For 16 crystals of four elements, the Debye temperature, elastic constant C13 and density were calculated with PET-MAD-S 1.6, using UPET. The results are gathered in the table below.

<table>
<tr><th>crystal</th><th>structure</th><th>elastic Debye temperature (K)</th><th>C13 (GPa)</th><th>density (g/cm³)</th></tr>
<tr><td>Ta2NbW2C5</td><td>R-3m</td><td>487.2</td><td>210.4</td><td>13.52</td></tr>
<tr><td>HfNb2V2N5</td><td>R3m</td><td>524.9</td><td>206.7</td><td>8.75</td></tr>
<tr><td>TiNb3WC5</td><td>R3m</td><td>619.5</td><td>190.1</td><td>8.70</td></tr>
<tr><td>NbVBC</td><td>P3m1</td><td>777.2</td><td>127.3</td><td>6.58</td></tr>
<tr><td>Cd2HgSeS2</td><td>I-4m2</td><td>171.6</td><td>48.5</td><td>5.88</td></tr>
<tr><td>Cd5HgTe3S3</td><td>P3m1</td><td>157.1</td><td>32.1</td><td>5.70</td></tr>
<tr><td>GaIn5SbAs5</td><td>P3m1</td><td>235.9</td><td>30.2</td><td>5.53</td></tr>
<tr><td>In4SbAs2P</td><td>R3m</td><td>230.2</td><td>31.9</td><td>5.41</td></tr>
<tr><td>AlInSbN</td><td>P3m1</td><td>286.9</td><td>48.3</td><td>5.34</td></tr>
<tr><td>ScAlIn2N4</td><td>P3m1</td><td>467.4</td><td>107.5</td><td>5.31</td></tr>
<tr><td>Al2In3Sb3As2</td><td>R3m</td><td>236.3</td><td>29.2</td><td>5.07</td></tr>
<tr><td>MgCdTeSe</td><td>P3m1</td><td>180.8</td><td>27.6</td><td>4.59</td></tr>
<tr><td>Mg2Cd4Se3S3</td><td>P3m1</td><td>218.7</td><td>38.4</td><td>4.39</td></tr>
<tr><td>Al6SbAs3P2</td><td>P3m1</td><td>390.5</td><td>32.5</td><td>3.41</td></tr>
<tr><td>K6NbVSe8</td><td>R3</td><td>132.0</td><td>12.4</td><td>3.29</td></tr>
<tr><td>K2Mg2SbP</td><td>P4mm</td><td>292.7</td><td>15.0</td><td>2.74</td></tr>
</table>

- The density ranges from 2.74 g/cm³ for K2Mg2SbP to 13.52 g/cm³ for Ta2NbW2C5.
- Crystals with a higher density tend to have a higher elastic constant C13 as well.
- The tendency is not without exceptions. Compare Cd5HgTe3S3 with ScAlIn2N4: the density of Cd5HgTe3S3, 5.70 g/cm³, is higher than the 5.31 g/cm³ of ScAlIn2N4, and yet the elastic constant C13 of Cd5HgTe3S3, 32.1 GPa, is lower than that of ScAlIn2N4, 107.5 GPa.
- If we take the 3 crystals that contain carbon, their mean density is 9.60 g/cm³. For the remaining crystals it is 5.03 g/cm³.